**Crystals of space group R-3m: calculated formation energy, density and mean nearest-neighbour distance**

For 17 crystals of space group R-3m, the formation energy, density and mean nearest-neighbour distance were calculated with PBEsol using VASP 6.6.1, and the results are collected in the table.

| crystal | formation energy (eV/atom) | density (g/cm³) | mean nearest-neighbour distance (Å) |
|---|---|---|---|
| WMo4 | 0.387 | 11.913 | 2.68 |
| Ti3Zn2O8 | -2.573 | 4.632 | 1.94 |
| ScAl2BiN4 | -0.838 | 6.887 | 2.16 |
| BaZnF4 | -2.890 | 5.171 | 2.22 |
| SrGe2PbO6 | -1.902 | 7.949 | 2.07 |
| CsRbH2 | -0.189 | 3.235 | 3.02 |
| Cs2CdPbBr3Cl3 | -1.463 | 4.554 | 2.92 |
| CaSn4O8 | -1.738 | 5.038 | 2.16 |
| RbKSn2O3 | -1.492 | 4.419 | 2.33 |
| Zn3In2 | 0.096 | 7.071 | 2.68 |
| Mg4GaSb | -0.222 | 3.337 | 2.74 |
| Mn2Fe3Co3 | 0.050 | 8.600 | 2.41 |
| VAgS2 | -0.682 | 5.647 | 2.34 |
| Zr5C2O3 | -1.941 | 7.192 | 2.27 |
| Zn4CdTe4Se | -0.211 | 7.074 | 2.79 |
| Cu6Au | 0.060 | 11.009 | 2.52 |
| Pd3Bi2S2 | -0.345 | 9.401 | 2.49 |

Across the table, the mean nearest-neighbour distance was generally larger for crystals whose formation energy was higher. The tendency did not hold for Mn2Fe3Co3 and Cs2CdPbBr3Cl3. Although the formation energy of Mn2Fe3Co3 was higher (0.050 eV/atom, compared with -1.463 eV/atom), its mean nearest-neighbour distance came out smaller (2.41 Å, compared with 2.92 Å). With a formation energy of -1.463 eV/atom for Cs2CdPbBr3Cl3 and -1.492 eV/atom for RbKSn2O3, the two crystals were close in formation energy, yet their mean nearest-neighbour distance came out clearly apart, at 2.92 Å and 2.33 Å.